# Elastic constant C12 and Young's modulus for a set of crystals that contain phosphorus

The table below lists the elastic constant C12 and Young's modulus of 10 crystals that contain phosphorus, as calculated with PET-OMAD-S in UPET 0.3.1. The mean atomic mass in the table is not a result of the calculations but follows from the formula.

| crystal | C12 (GPa) | mean atomic mass (u) | Young's modulus (GPa) |
|---|---|---|---|
| Ba2SbPS6 (Fm-3m) | 32.80 | 61.98 | 95 |
| Ga2In4Sb3P3 (P3m1) | 35.88 | 88.08 | 65 |
| In2BBi2P (I-4m2) | 37.71 | 114.90 | 51 |
| Al2SbP (P3m1) | 44.76 | 51.67 | 79 |
| Al6As5P (P3m1) | 45.42 | 47.29 | 95 |
| Ga3AsP2 (P3m1) | 45.96 | 57.67 | 107 |
| Mg2CuAsP (P3m1) | 56.44 | 43.61 | 61 |
| Sc2Pb2P2C (P-6m2) | 57.36 | 82.61 | 40 |
| Ga4PN3 (P-43m) | 105.65 | 43.99 | 199 |
| B5P3N2 (R3m) | 110.75 | 17.50 | 364 |

Crystals with a higher elastic constant C12 mostly have a lower mean atomic mass. This does not hold for Sc2Pb2P2C and Al2SbP. The elastic constant C12 of Sc2Pb2P2C is higher (57.36 GPa against 44.76 GPa), but its mean atomic mass is higher (82.61 u against 51.67 u). Similarly, the tendency is not reproduced in the comparison of In2BBi2P with Ba2SbPS6. Of the two, In2BBi2P has the higher elastic constant C12 (37.71 GPa, compared with 32.80 GPa for Ba2SbPS6), while its mean atomic mass (114.90 u) is higher than that of Ba2SbPS6 (61.98 u). Of the crystals listed, B5P3N2 has the highest elastic constant C12, at 110.75 GPa, and Ba2SbPS6 the lowest, at 32.80 GPa.

Calculations of this kind do not show whether all of these crystals can be made, and some of them exist only on paper.